Computed maximum atomic spin moment and density of states near the Fermi level of selected crystals that contain manganese

This table holds calculated maximum atomic spin moment and density of states near the Fermi level for 9 crystals that contain manganese. The calculations used PBEsol as implemented in VASP.

| crystal | structure | max. spin moment of an atom (μB) | DOS within 0.2 eV of the Fermi level (states/eV per atom) |
|---|---|---|---|
| MnPd6Pt | P4/mmm | 3.81 | 1.496 |
| LaMn2Co3 | P6/mmm | 2.57 | 1.132 |
| MnCoPb | half-Heusler | 3.39 | 0.973 |
| MnFeNi3Cu3 | P-4m2 | 3.46 | 0.965 |
| Mn6ZnSnC2 | P4/mmm | 1.74 | 0.803 |
| MnAg | CsCl type | 3.84 | 0.654 |
| CaTiMn4Si4 | C2/m | 1.88 | 0.566 |
| MnSn | P2_13 | 2.38 | 0.561 |
| BaMn3O4 | Cmmm | 3.48 | 0.432 |

The largest maximum atomic spin moment belongs to MnAg, at 3.84 μB. The smallest maximum atomic spin moment belongs to Mn6ZnSnC2, at 1.74 μB. No trend links the density of states near the Fermi level to the maximum atomic spin moment among the listed crystals.